Calculations with PBE in VASP 6.6.1 provided the net spin moment per atom and volume per atom of the 8 crystals of three elements listed here. Unlike the other columns, the mean atomic mass requires no calculation beyond the formula.

```
crystal,structure,net moment per atom (μB),mean atomic mass (u),volume per atom (Å³)
Ti3Fe2Ge,Fd-3m,0.0,55,14.1
YCr3Fe9,Imm2,1.0,57,12.5
Mn7Ni8Sn,R-3m,1.9,61,12.8
Zn6Ni7Ge2,Fd-3m,0.0,63,12.7
HfCr6Ga6,Immm,0.0,70,14.3
Ni6Sn5B2,P-62m,0.0,74,14.9
CaV4Sb12,Im-3,0.5,100,26.3
Cr2BiSb,P-6m2,1.5,109,21.8
```

Within this set, knowing the mean atomic mass of a crystal says little about its net spin moment per atom.